### Density of states near the Fermi level and degree of spin polarisation near the Fermi level of selected crystals of space group P4mm

The following table summarizes calculated density of states near the Fermi level and degree of spin polarisation near the Fermi level for 12 crystals of space group P4mm. The calculations employed LDA as implemented in SIESTA. The crystal structures were relaxed beforehand with PBEsol.

| crystal | DOS within 0.2 eV of the Fermi level (states/eV per atom) | degree of spin polarisation (%) |
|---|---|---|
| Co3NiPtRu5 | 1.4 | 0 |
| HfTiCu3 | 0.5 | 1 |
| CoNiPtRu3 | 1.4 | 2 |
| HfTiAg3 | 0.5 | 3 |
| Mn3CoNiPt | 0.8 | 14 |
| MnFe2Pd5Pt2 | 1.1 | 27 |
| Ni3PdPt4 | 1.7 | 32 |
| AlGaCo2Cu2Ru2 | 1.2 | 36 |
| FeNi3Pt4 | 1.3 | 36 |
| Fe3NiPtIr | 1.2 | 41 |
| Mg2Fe3Co3C2 | 0.8 | 60 |
| Fe4Co2NiPd | 1.0 | 68 |

For the crystals listed, the degree of spin polarisation near the Fermi level shows no evident dependence on the density of states near the Fermi level. Among the crystals considered, Fe4Co2NiPd has the highest degree of spin polarisation near the Fermi level (68 %), while Co3NiPtRu5 has the lowest (0 %).